We report the volume per atom and minimum optical phonon frequency of 15 crystals of three elements, calculated at the PBEsol level with VASP. Unlike the other columns, the mean atomic mass follows from the composition.

| crystal | structure | volume per atom (Å³) | mean atomic mass (u) | min. optical phonon at Γ (cm⁻¹) |
|---|---|---|---|---|
| AlB3N4 | Amm2 | 7.019 | 14.4 | 309 |
| RuAsN | Pmn2_1 | 12.305 | 63.3 | 142 |
| Y2InN3 | P-3m1 | 13.680 | 55.8 | 96 |
| LaOF | half-Heusler | 15.350 | 58.0 | 236 |
| Al2CuPd | P-3m1 | 15.733 | 56.0 | 143 |
| Mg3ZnS4 | R-3m | 16.971 | 33.3 | 90 |
| Hf2P2S | P-3m1 | 17.608 | 90.2 | -36 |
| ScAuSi | half-Heusler | 19.083 | 90.0 | 220 |
| Al8BiAs7 | Pmm2 | 23.902 | 59.3 | 33 |
| CsCuCl2 | Cmcm | 25.711 | 66.8 | -82 |
| KZnAs | P6_3/mmc | 25.910 | 59.8 | 46 |
| Y2PCl3 | P4/mmm | 26.094 | 52.5 | 35 |
| Ga4Sb3P | P-4m2 | 26.239 | 84.4 | 43 |
| In2TeS | Pmn2_1 | 27.091 | 97.3 | 34 |
| Al3Ga2Sb5 | I-4m2 | 29.042 | 82.9 | 43 |

As a general tendency, the volume per atom is smaller in crystals whose minimum optical phonon frequency is higher. The trend does not hold for Al3Ga2Sb5 and CsCuCl2. Although Al3Ga2Sb5 has the higher minimum optical phonon frequency (43 cm⁻¹ versus -82 cm⁻¹), its volume per atom of 29.042 Å³ is larger than the 25.711 Å³ of CsCuCl2. We see the same departure for Ga4Sb3P compared with Hf2P2S. The minimum optical phonon frequency is higher for Ga4Sb3P (43 cm⁻¹ against -36 cm⁻¹), yet the volume per atom is larger for Ga4Sb3P (26.239 Å³ against 17.608 Å³).

Following common practice, imaginary phonon frequencies appear as negative numbers in the table. Their presence means the structure, as given, is not stable.